We have now calculated the band gap, mean nearest-neighbour distance and formation energy for 11 crystals that contain oxygen, using optB86b-vdW in VASP 6.6.1, and the results are collected in the table. We did not calculate the mean atomic mass. It is simply worked out from the formula.

```
crystal    structure  band gap (eV)  mean nearest-neighbour distance (Å)  mean atomic mass (u)  formation energy (eV/atom)
Ca2TiSnO6       Pmm2          2.784                                 2.02                  34.3                     -2.8434
Ba2TiSnO6       Pmm2          2.012                                 2.14                  53.7                     -2.9385
Si3GeO8         P2/m          3.781                                 1.80                  23.7                     -2.6012
Si2GeSnO8       P2/m          2.378                                 1.83                  31.3                     -2.2734
Ba2GePbO6     P4/mmm          0.000                                 2.17                  65.0                     -2.1343
Ba2TlRuO6      Fm-3m          0.000                                 2.18                  67.6                     -1.9020
Mg2ZnO3        P-6m2          1.919                                 2.02                  27.0                     -2.4529
PbO           Pmn2_1          1.692                                 2.25                 111.6                     -1.2322
SrMg2O3         Immm          3.398                                 2.13                  30.7                     -2.9184
W2SiGeO8        Cmm2          0.000                                 1.86                  49.7                     -2.0654
Ge2N2O        Cmc2_1          2.697                                 1.80                  37.9                     -0.6603
```

On the whole, the band gap goes down as the mean atomic mass goes up, although some crystals may not fit the trend. Compare Ca2TiSnO6 with Mg2ZnO3. The mean atomic mass is higher for Ca2TiSnO6 (34.3 u against 27.0 u), but the band gap of Ca2TiSnO6 is larger (2.784 eV against 1.919 eV). The mean band gap is 0.671 eV among the 3 crystals that contain barium and 2.331 eV among those that don't.